Minimum direct gap, density, mean nearest-neighbour distance and formation energy of selected crystals that contain sulfur

The minimum direct gap, density, mean nearest-neighbour distance and formation energy of 10 crystals that contain sulfur were calculated with LDA, using CP2K, and are collected in the table.

<table>
<tr><th>crystal</th><th>structure</th><th>minimum direct gap (eV)</th><th>density (g/cm³)</th><th>mean nearest-neighbour distance (Å)</th><th>formation energy (eV/atom)</th></tr>
<tr><td>Cd2SnPb2S5</td><td>R3m</td><td>0.469</td><td>6.864</td><td>2.774</td><td>-0.5731</td></tr>
<tr><td>HgPbS2</td><td>P-4m2</td><td>0.771</td><td>6.810</td><td>2.599</td><td>-0.2511</td></tr>
<tr><td>Zn4HgSe2S3</td><td>R3m</td><td>0.167</td><td>5.665</td><td>2.350</td><td>-0.6868</td></tr>
<tr><td>Cd5HgS6</td><td>P3m1</td><td>0.477</td><td>5.397</td><td>2.513</td><td>-0.6004</td></tr>
<tr><td>Ga8Te2Se3S3</td><td>P3m1</td><td>0.469</td><td>4.994</td><td>2.425</td><td>-0.5369</td></tr>
<tr><td>Zn3Cd2S5</td><td>R3m</td><td>1.248</td><td>4.633</td><td>2.338</td><td>-0.7991</td></tr>
<tr><td>Ga3InS4</td><td>P3m1</td><td>1.187</td><td>4.323</td><td>2.365</td><td>-0.7158</td></tr>
<tr><td>MgGeS3</td><td>R-3</td><td>1.041</td><td>3.472</td><td>2.387</td><td>-0.7580</td></tr>
<tr><td>Ca3GeS</td><td>Pnma</td><td>0.708</td><td>2.824</td><td>2.758</td><td>-1.2534</td></tr>
<tr><td>MgS</td><td>zinc blende</td><td>3.065</td><td>2.086</td><td>2.442</td><td>-1.4350</td></tr>
</table>

Cd2SnPb2S5 has the highest density in the table (6.864 g/cm³) and MgS the lowest (2.086 g/cm³). There is a general tendency for the density to increase with the formation energy. The tendency does not hold for Ga8Te2Se3S3 and Zn4HgSe2S3. Although Ga8Te2Se3S3 has the higher formation energy of the two (-0.5369 eV/atom, -0.6868 eV/atom), its density of 4.994 g/cm³ is lower than the 5.665 g/cm³ of Zn4HgSe2S3. The mean density is 5.957 g/cm³ over the 3 crystals that contain mercury and 4.171 g/cm³ over the remainder.